The table reports surface energy and mean nearest-neighbour distance for 12 films with (010) faces. These values were not measured but calculated, with SevenNet-0 in SevenNet 0.13.0.

```
crystal          crystal structure    film  surface energy (J/m²)  mean nearest-neighbour distance (Å)
In6Sb2AsP3(010)                 Cm  19.5 Å                   0.31                                2.630
Co2SbAs(010)                    Cm  16.4 Å                   0.90                                2.362
ScTaO4(010)                   C2/c   5.4 Å                   0.91                                1.917
TaNb(010)                     Cmmm   4.6 Å                   2.19                                2.686
AlGa2AsP2(010)                  Cm   3.9 Å                   0.57                                2.344
ZrO2(010)                     Pnma   3.4 Å                   0.77                                1.999
Ti4CN3(010)                   C2/m   6.0 Å                   2.70                                1.991
FeNiB2(010)                 Pmn2_1  15.3 Å                   1.58                                1.936
ScAlN2(010)                   C2/m   4.5 Å                   2.68                                1.996
VW(010)                       Cmmm   4.4 Å                   3.42                                2.462
SnSiO4(010)                   Cmmm  12.9 Å                   1.05                                1.869
ZrTiO4(010)                     Pc   9.9 Å                   0.68                                1.912
```

For the crystals considered here, surface energy and mean nearest-neighbour distance vary largely independently of each other. Values of the mean nearest-neighbour distance range from 1.869 Å for SnSiO4(010) to 2.686 Å for TaNb(010).